### Calculated elastic constant C33, volume per atom and Poisson's ratio, crystals of three elements

For 11 crystals of three elements I ran PET-MAD-S 1.6 calculations in UPET. The table gives the resulting elastic constant C33, volume per atom and Poisson's ratio. I took the mean atomic mass from the formula, not from the calculations.

| crystal | C33 (GPa) | mean atomic mass (u) | volume per atom (Å³) | Poisson's ratio |
|---|---|---|---|---|
| Sc3InN4 (I4/mmm) | 339.26 | 38 | 11.66 | 0.206 |
| GaBP2 (R3m) | 280.61 | 36 | 15.72 | 0.213 |
| Hf2Ta3C5 (R-3m) | 375.98 | 96 | 11.61 | 0.239 |
| ZrHfB2 (P4/mmm) | 318.37 | 73 | 14.43 | 0.250 |
| Si4Ge5Sn (I-4) | 114.93 | 59 | 22.64 | 0.253 |
| Sc6VTe2 (P-62m) | 70.70 | 64 | 22.62 | 0.262 |
| ZnPb2Te3 (I4/mmm) | 88.35 | 144 | 31.87 | 0.294 |
| RbAsTe2 (P4/mbm) | 59.65 | 104 | 36.75 | 0.303 |
| ZnHg2Te3 (I-4m2) | 56.18 | 142 | 33.02 | 0.335 |
| CdSn2As2 (R-3m) | 67.24 | 100 | 24.77 | 0.360 |
| BeAuSb (P6_3mc) | 82.51 | 109 | 20.45 | 0.399 |

The Poisson's ratio and the elastic constant C33 tend to move in opposite directions here. One exception: BeAuSb has a higher Poisson's ratio than RbAsTe2, 0.399 against 0.303, but its elastic constant C33 is higher, 82.51 GPa against 59.65 GPa. For ZrHfB2 and Si4Ge5Sn the Poisson's ratio is almost equal (0.250, 0.253). Their elastic constants C33 differ clearly, 318.37 GPa and 114.93 GPa.